The table lists density, volume per atom and band gap for 11 crystals of space group Cm that contain sulfur, calculated with r2SCAN+D3(BJ)-ATM in the unnamed plane-wave code. The mean atomic mass needs no calculation, since the formula already fixes it.

| crystal | mean atomic mass (u) | density (g/cm³) | volume per atom (Å³) | band gap (eV) |
|---|---|---|---|---|
| WMo3S8 | 60.7 | 5.55 | 18.143 | 1.03 |
| Zn3SeS2 | 56.5 | 4.61 | 20.347 | 2.34 |
| Ga4TeSe2S | 74.6 | 4.86 | 25.459 | 1.30 |
| ZrHf3Se3S5 | 85.3 | 5.94 | 23.848 | 0.89 |
| Zn3Ga3SbAs2S3 | 64.4 | 4.86 | 22.011 | 1.10 |
| Ga4Te3S | 86.7 | 5.06 | 28.464 | 0.92 |
| Sn4Se5S3 | 80.5 | 5.27 | 25.360 | 1.07 |
| W3SeS5 | 87.9 | 7.81 | 18.684 | 1.14 |
| Ga4Te2SeS | 80.6 | 4.96 | 27.009 | 1.07 |
| CaMg2ZnCd2S6 | 47.6 | 3.30 | 23.982 | 2.68 |
| Ga2SeS | 62.6 | 4.47 | 23.236 | 1.73 |

CaMg2ZnCd2S6 tops the table in band gap with 2.68 eV, while ZrHf3Se3S5 comes last with 0.89 eV. Crystals with a larger band gap mostly have a lower density. The tendency does not hold for W3SeS5 and Ga4Te3S. The band gap of W3SeS5 is larger, at 1.14 eV against 0.92 eV, but its density is higher: 7.81 g/cm³ against 5.06 g/cm³.